The following table contains calculated values of the minimum direct gap and surface energy for 10 films that contain oxygen. The calculations were carried out in the unnamed plane-wave code with PBEsol.

```
crystal	crystal structure	film	minimum direct gap (eV)	surface energy (J/m²)
MgO(110)	rock salt	16.4 Å	2.2	2.330
SrBiSbO6(11-20)	P312	8.2 Å	1.0	1.136
ZrO2(101)	P4_2/nmc	5.9 Å	4.0	1.116
SiGeO4(010)	Cmmm	12.3 Å	2.4	1.102
Ba2LaTaO6(010)	C2/m	6.0 Å	2.4	0.969
Li3SbO4(100)	I4/mmm	6.2 Å	1.6	0.705
Ag2O(111)	Pn-3m	10.9 Å	0.4	0.595
GeO2(0001)	P3_221	11.4 Å	3.8	0.543
VTlO3(010)	Pbcm	5.5 Å	3.1	0.211
Cs2CuAuO2(010)	C2/m	5.8 Å	0.9	0.188
```

Within this table, the surface energy gives no clear indication of the minimum direct gap.